For 11 crystals of four elements, the mean nearest-neighbour distance, formation energy and band gap were calculated in VASP at the PBEsol level and are listed below.

```
crystal       structure  mean nearest-neighbour distance (Å)  formation energy (eV/atom)  band gap (eV)
FeGeSeS          Pmc2_1                                2.458                       −0.05          0.000
ZnHg5Te3Se3          Cm                                2.653                       −0.20          0.000
Li2Ag4GeSn       P4/mmm                                2.751                       −0.22          0.000
Al2GaBP4             Cm                                2.175                       −0.31          0.644
Ni4Pt4Si5Ge3         Pm                                2.358                       −0.58          0.000
ZrSn2Pb3O9           Cm                                2.111                       −1.86          2.990
LaIn2SbO6           R32                                2.169                       −1.91          1.268
LiInW2O8             P2                                1.889                       −2.15          3.034
VBe2BO6              R3                                1.509                       −2.39          2.960
K2LiMnF6          Fm-3m                                2.122                       −2.75          0.000
Mg2Sc3GaO8         R-3m                                2.022                       −3.07          3.652
```

Crystals with a larger band gap mostly have a smaller mean nearest-neighbour distance, though not in every case. Compare Al2GaBP4 with K2LiMnF6. The band gap of Al2GaBP4 is larger (0.644 eV against 0.000 eV), yet its mean nearest-neighbour distance (2.175 Å) is larger than that of K2LiMnF6 (2.122 Å). Splitting the table, the 5 crystals that contain oxygen average 2.781 eV in band gap, while the remaining ones average 0.107 eV.